### Crystals of space group Fd-3m compared by band gap, Fermi velocity and maximum zone-centre phonon frequency without LO shift

Here we compare 7 crystals of space group Fd-3m. We calculate their band gap, Fermi velocity and maximum zone-centre phonon frequency without LO shift with PBE, using VASP.

| crystal | band gap (eV) | mean Fermi velocity (×10⁵ m/s) | max. phonon at Γ, no LO shift (cm⁻¹) |
|---|---|---|---|
| LiCd | 0.0 | 10.076 | 313 |
| LiZn | 0.0 | 9.936 | 391 |
| NaIn | 0.0 | 7.446 | 162 |
| NaAu | 0.0 | 7.262 | 193 |
| NaTl | 0.0 | 6.661 | 141 |
| LiIn | 0.0 | 6.376 | 262 |
| NaSb | 0.0 | 4.848 | 141 |

Where the Fermi velocity is higher, the maximum zone-centre phonon frequency without LO shift tends to be higher too. Compare NaIn and LiIn. The Fermi velocity of NaIn is higher, 7.446 ×10⁵ m/s against 6.376 ×10⁵ m/s, but its maximum zone-centre phonon frequency without LO shift is lower: 162 cm⁻¹ against 262 cm⁻¹. If we take the 4 crystals that contain sodium, their maximum zone-centre phonon frequency without LO shift averages 159 cm⁻¹. The rest average 322 cm⁻¹.

As a rule, PBE underestimates band gaps compared with measurement.